So far I have finished 9 platinum vacancies. The table shows their maximum shift of a host atom and defect formation energy, all calculated with r2SCAN in VASP.

```json
[
  {"crystal": "PtSn", "crystal structure": "NiAs type", "defect": "Pt vacancy, cell of 31 atoms", "max. shift of a host atom (Å)": 0.083, "defect formation energy (eV)": 0.26},
  {"crystal": "Al3Pt2", "crystal structure": "P-3m1", "defect": "Pt vacancy, cell of 29 atoms", "max. shift of a host atom (Å)": 0.099, "defect formation energy (eV)": 0.66},
  {"crystal": "Cu3Pt", "crystal structure": "Cu3Au type", "defect": "Pt vacancy, cell of 31 atoms", "max. shift of a host atom (Å)": 0.046, "defect formation energy (eV)": 1.40},
  {"crystal": "YPtBi", "crystal structure": "half-Heusler", "defect": "Pt vacancy, cell of 23 atoms", "max. shift of a host atom (Å)": 0.083, "defect formation energy (eV)": 1.78},
  {"crystal": "Na2PtC2", "crystal structure": "P-3m1", "defect": "Pt vacancy, cell of 29 atoms", "max. shift of a host atom (Å)": 0.121, "defect formation energy (eV)": 1.84},
  {"crystal": "TiPt3Si4", "crystal structure": "Pm", "defect": "Pt vacancy (site 1 of 3), cell of 31 atoms", "max. shift of a host atom (Å)": 0.252, "defect formation energy (eV)": 2.02},
  {"crystal": "ScTaGa2Pt2", "crystal structure": "Pmc2_1", "defect": "Pt vacancy (4-fold site), cell of 23 atoms", "max. shift of a host atom (Å)": 1.025, "defect formation energy (eV)": 2.10},
  {"crystal": "LiMg2Pt", "crystal structure": "Heusler", "defect": "Pt vacancy, cell of 31 atoms", "max. shift of a host atom (Å)": 0.102, "defect formation energy (eV)": 3.10},
  {"crystal": "Ti4PdPt3Ge4", "crystal structure": "P-43m", "defect": "Pt vacancy, cell of 23 atoms", "max. shift of a host atom (Å)": 0.214, "defect formation energy (eV)": 3.41}
]
```

Of the crystals in the table, the Pt vacancy in ScTaGa2Pt2 has the largest maximum shift of a host atom (1.025 Å) and the Pt vacancy in Cu3Pt the smallest maximum shift of a host atom (0.046 Å). As far as I can see, the maximum shift of a host atom tends to follow the defect formation energy: where the defect formation energy is higher, the maximum shift of a host atom is usually larger too. The trend fails for the Pt vacancy in LiMg2Pt and the Pt vacancy in TiPt3Si4. The Pt vacancy in LiMg2Pt leads in defect formation energy, 3.10 eV to 2.02 eV, and yet its maximum shift of a host atom of 0.102 Å is smaller than the 0.252 Å of the Pt vacancy in TiPt3Si4. The defects are neutral, and their energies are for atoms exchanged with the pure elements.